Crystals of space group Pmm2 that contain selenium: calculated mean nearest-neighbour distance and formation energy

Calculations with PBE+D3(BJ) in VASP provide the mean nearest-neighbour distance and formation energy of the 18 crystals of space group Pmm2 that contain selenium compiled below.

| crystal | mean nearest-neighbour distance (Å) | formation energy (eV/atom) |
|---|---|---|
| GaAuSeS | 2.548 | −0.075 |
| InAuSeS | 2.642 | −0.118 |
| AlAuSeS | 2.513 | −0.303 |
| ReW3Te2Se6 | 2.554 | −0.305 |
| W3MoTe4Se4 | 2.596 | −0.336 |
| ZrGe2SnSe8 | 2.594 | −0.365 |
| ReW3Se8 | 2.526 | −0.442 |
| W3SnSe4S4 | 2.476 | −0.461 |
| TaW3Te2Se6 | 2.577 | −0.472 |
| TaReW2Se8 | 2.535 | −0.518 |
| Mo3SnSe4S4 | 2.471 | −0.539 |
| TaW3Se8 | 2.544 | −0.610 |
| NbW3Se8 | 2.542 | −0.624 |
| ReMoSeS3 | 2.413 | −0.627 |
| NbWMo2Se8 | 2.538 | −0.686 |
| AlCuSeO | 2.035 | −0.736 |
| K2InTlSe2O2 | 2.401 | −0.910 |
| NbWSeS3 | 2.437 | −0.965 |

Across the table, mean nearest-neighbour distance and formation energy tend to increase together: crystals with a larger mean nearest-neighbour distance mostly have a higher formation energy. Comparing TaW3Te2Se6 with AlAuSeS gives a counterexample. The mean nearest-neighbour distance of TaW3Te2Se6 (2.577 Å) exceeds that of AlAuSeS (2.513 Å), while the formation energy of TaW3Te2Se6 (−0.472 eV/atom) is lower than that of AlAuSeS (−0.303 eV/atom). A similar departure occurs for NbW3Se8 and W3SnSe4S4. Although NbW3Se8 has the larger mean nearest-neighbour distance (2.542 Å, compared with 2.476 Å for W3SnSe4S4), the formation energy of NbW3Se8 is lower, at −0.624 eV/atom against −0.461 eV/atom. Averaged over the 3 crystals that contain gold, the formation energy is −0.165 eV/atom. For the remaining crystals, the mean is −0.573 eV/atom. Along AlAuSeS −0.303 eV/atom, GaAuSeS −0.075 eV/atom, InAuSeS −0.118 eV/atom, where one element descends its group in the periodic table, the formation energy shows no uniform direction. Although the mean nearest-neighbour distance of ReW3Te2Se6 (2.554 Å) is close to that of NbWMo2Se8 (2.538 Å), the formation energy is −0.305 eV/atom for ReW3Te2Se6 and −0.686 eV/atom for NbWMo2Se8.